Using GPAW and PBEsol, we obtained the substitution energy, change in volume per atom and density of states near the Fermi level of 10 tin-doped crystals, listed in the table that follows.

| crystal | crystal structure | defect | substitution energy (eV) | change in volume (%) | DOS within 0.4 eV of the Fermi level (states/eV per atom) |
|---|---|---|---|---|---|
| LiGaTe2 | R3m | Sn-doped, cell of 28 atoms | 0.600 | 2.069 | 0.153 |
| Li3Ga2 | R-3m | Sn-doped, cell of 35 atoms | -0.147 | 1.770 | 0.173 |
| KTiPBr2 | P-6m2 | Sn-doped, cell of 35 atoms | 0.627 | 2.507 | 0.201 |
| Al2Cu | CdI2 type | Sn-doped, cell of 27 atoms | 0.691 | 2.560 | 0.263 |
| WGe2 | I4/mmm | Sn-doped, cell of 27 atoms | 0.947 | 1.621 | 0.276 |
| TiNbAl6 | P4/mmm | Sn-doped, cell of 32 atoms | 0.896 | 1.379 | 0.300 |
| Al4Ag | P-6m2 | Sn-doped, cell of 40 atoms | 0.618 | 1.616 | 0.385 |
| MnGa4 | Im-3m | Sn-doped, cell of 30 atoms | 0.634 | 1.485 | 0.391 |
| La3Al11 | Immm | Sn-doped, cell of 28 atoms | -0.013 | 1.340 | 0.409 |
| LiGa2Ir | Heusler | Sn-doped, cell of 32 atoms | 0.579 | 1.741 | 0.411 |

The density of states near the Fermi level and the change in volume per atom largely run against each other here: a higher density of states near the Fermi level usually comes with a smaller change in volume per atom. Sn-doped LiGa2Ir and Sn-doped TiNbAl6 run against this pattern. Sn-doped LiGa2Ir has the higher density of states near the Fermi level (0.411 states/eV per atom vs. 0.300 states/eV per atom), and still its change in volume per atom, 1.741 %, is larger than the 1.379 % found for Sn-doped TiNbAl6. The change in volume per atom ranges from 1.340 % for Sn-doped La3Al11 to 2.560 % for Sn-doped Al2Cu. All defects are neutral, and their energies refer to atoms exchanged with the pure elements.